The table covers 8 point defects in crystals that contain thallium. Its columns give the maximum gap near the Fermi level and change in volume per atom, computed with PBEsol in the unnamed plane-wave code.

```json
[
  {"crystal": "TlAg2I3", "crystal structure": "Cmcm", "defect": "Te-doped, cell of 24 atoms", "max. gap near the Fermi level (eV)": 1.34, "change in volume (%)": -1.10},
  {"crystal": "Tl2BiSbTe4", "crystal structure": "P-1", "defect": "Zn-doped, cell of 32 atoms", "max. gap near the Fermi level (eV)": 0.32, "change in volume (%)": -0.37},
  {"crystal": "VTlO3", "crystal structure": "Pbcm", "defect": "P-doped, cell of 40 atoms", "max. gap near the Fermi level (eV)": 0.95, "change in volume (%)": 2.09},
  {"crystal": "TlAgTe", "crystal structure": "Pnma", "defect": "I-doped, cell of 24 atoms", "max. gap near the Fermi level (eV)": 0.47, "change in volume (%)": 1.25},
  {"crystal": "TlS", "crystal structure": "I4/mcm", "defect": "Zn-doped, cell of 32 atoms", "max. gap near the Fermi level (eV)": 0.44, "change in volume (%)": -2.88},
  {"crystal": "NbTl3S4", "crystal structure": "I-43m", "defect": "8.33% Hg", "max. gap near the Fermi level (eV)": 1.12, "change in volume (%)": -1.42},
  {"crystal": "ScTlS2", "crystal structure": "P6_3/mmc", "defect": "Cd-doped, +1% biaxial strain in the (0001) plane, cell of 32 atoms", "max. gap near the Fermi level (eV)": 0.69, "change in volume (%)": -0.67},
  {"crystal": "LuTlSe2", "crystal structure": "R-3m", "defect": "7.14% P", "max. gap near the Fermi level (eV)": 0.76, "change in volume (%)": -1.48}
]
```

These crystals show no clear relation between maximum gap near the Fermi level and change in volume per atom. P-doped VTlO3 has the largest change in volume per atom in the table, at 2.09 %. Zn-doped TlS has the smallest change in volume per atom, at -2.88 %.